For 12 crystals that contain zinc, the following table gives the density and volume per atom as calculated with MACE-MPA-0 in MACE.

| crystal | density (g/cm³) | volume per atom (Å³) |
|---|---|---|
| Zn3HgS4 (P6_3mc) | 5.0 | 21.78 |
| Zn3BeO4 (Cm) | 5.1 | 10.95 |
| TiZnCu2Te4 (Aem2) | 5.5 | 28.55 |
| ZnCdSi2O6 (Cm) | 5.5 | 10.02 |
| ZnSiTe3 (R3c) | 5.9 | 26.96 |
| InGaZnO4 (Imma) | 6.2 | 12.01 |
| Zn3BiP (Pmm2) | 6.4 | 22.70 |
| Zn2Sb (P4/nmm) | 6.5 | 21.47 |
| SrYTaZnO6 (F-43m) | 6.7 | 12.84 |
| Zn2HgSe3 (I2_12_12_1) | 6.7 | 23.32 |
| ZnNi12Ge3 (Im-3m) | 9.0 | 11.40 |
| TiTa3Zn2Si2 (Fmm2) | 10.6 | 15.25 |

Of all the crystals in the table, TiZnCu2Te4 has the largest volume per atom at 28.55 Å³, while ZnCdSi2O6 has the smallest volume per atom at 10.02 Å³. Knowing the volume per atom of a crystal here tells you little about its density. We can write the density as the mean atomic mass divided by the volume per atom. When the mass is in u and the volume in Å³, this ratio multiplied by 1.6605 gives g/cm³. On average, the volume per atom is 11.46 Å³ for the 4 crystals that contain oxygen and 21.43 Å³ for the rest.